**Crystals of space group P-4m2 that contain tellurium and their band gaps**

The band gaps shown here for 12 crystals of space group P-4m2 that contain tellurium were obtained by calculation, with LDA as the method and GPAW as the program. Unlike the other columns, the mean atomic mass needs no calculation beyond the chemical formula. Calculations with LDA generally underestimate band gaps relative to measured ones.

| crystal | mean atomic mass (u) | band gap (eV) |
|---|---|---|
| Hg2TeS | 140 | 0.000 |
| Mg3FeTe4 | 80 | 0.000 |
| Hg2TeSe | 152 | 0.000 |
| HgCdTe2 | 142 | 0.000 |
| ZnHg3Te4 | 147 | 0.000 |
| Cd2TeSe | 108 | 0.359 |
| MgHgTe2 | 120 | 0.657 |
| ZnCdTe2 | 108 | 0.871 |
| Zn2TeS | 73 | 0.912 |
| Mg3MnTe4 | 80 | 1.288 |
| Be4Te3Se | 62 | 1.696 |
| Mg2TeSe | 64 | 1.898 |

- The 5 crystals that contain mercury have a mean band gap of 0.131 eV, the others one of 1.003 eV.
- There is an inverse tendency here: a higher mean atomic mass usually comes with a smaller band gap.
- One exception is MgHgTe2 compared with Mg3FeTe4. Although the mean atomic mass of MgHgTe2 is higher, at 120 u against 80 u, its band gap of 0.657 eV is larger than the 0.000 eV of Mg3FeTe4.